Table of minimum direct gaps for crystals that contain silver

For 7 crystals that contain silver I computed the minimum direct gaps with HSE06. The calculations were carried out in VASP 6.6.1, and the table summarizes the results. I took the crystal structures from earlier relaxations performed with r2SCAN. I obtained the mean atomic mass from the chemical formula alone, not from the calculations.

```
crystal       structure  mean atomic mass (u)  minimum direct gap (eV)
ScAgO2             R-3m                  46.2                      4.2
CsRbAgAsCl6       F-43m                  61.4                      3.2
CsRbAgSbCl6       F-43m                  66.1                      3.3
CsRbAgBiCl6       F-43m                  74.8                      3.8
CsAg2Cl3           Cmcm                  75.8                      3.8
ScAgSe2      P2_12_12_1                  77.7                      1.7
In3AgAs2Te2       P-4m2                 107.2                      0.4
```

I observe a general tendency for the minimum direct gap to be smaller in crystals whose mean atomic mass is higher, with some exceptions. The trend breaks down for CsAg2Cl3 relative to CsRbAgAsCl6. Its mean atomic mass is higher, at 75.8 u against 61.4 u, but its minimum direct gap is larger, at 3.8 eV against 3.2 eV.

Along CsRbAgAsCl6 3.2 eV, CsRbAgSbCl6 3.3 eV, CsRbAgBiCl6 3.8 eV, where one element descends its group, each step brings a rise in the minimum direct gap. The mean minimum direct gap is 3.5 eV among the 4 crystals that contain chlorine and 2.1 eV among those that do not. At 4.2 eV, the minimum direct gap of ScAgO2 is the largest in the table. The smallest minimum direct gap, 0.4 eV, belongs to In3AgAs2Te2.